Using SevenNet-l3i5+D3(BJ) in SevenNet, I worked out the bulk modulus and Poisson's ratio for 17 crystals that contain tellurium, and these calculated values make up the table below.

| crystal | structure | bulk modulus (GPa) | Poisson's ratio |
|---|---|---|---|
| Al4Te2SeS | P3m1 | 26 | 0.3196 |
| Al2Ga6TeSe7 | P3m1 | 27 | 0.2990 |
| Bi4Te2SeS3 | Pm | 28 | 0.2948 |
| Ga3InTe4 | P3m1 | 28 | 0.3221 |
| BiSb5Te7Se2 | Cm | 36 | 0.3088 |
| Bi2Sb2Te5S | Cm | 36 | 0.3110 |
| BiSb3Te2Se4 | Pm | 37 | 0.3048 |
| BiSbTe3 | P2/m | 38 | 0.3127 |
| Bi2Sb4Te8Se | Cm | 38 | 0.3116 |
| GaAgTe2 | I-42d | 44 | 0.4074 |
| Zn3Cd2Te5 | R3m | 44 | 0.3524 |
| InBiTeSe2 | R3m | 45 | 0.3631 |
| ZnCd3Te2Se2 | P3m1 | 46 | 0.3775 |
| Bi2Te2O | C2/m | 46 | 0.3952 |
| WMoTeSe3 | C2/m | 51 | 0.3226 |
| LaBiTe2O | P4/nmm | 52 | 0.3481 |
| AlInCu2Te4 | I-4 | 54 | 0.3425 |

The Poisson's ratio ranges from 0.2948 for Bi4Te2SeS3 up to 0.4074 for GaAgTe2. Broadly speaking, the bulk modulus and the Poisson's ratio rise together, though there are some exceptions. AlInCu2Te4 goes against this. Its bulk modulus is higher than that of GaAgTe2 (54 GPa against 44 GPa), yet its Poisson's ratio is lower (0.3425 against 0.4074).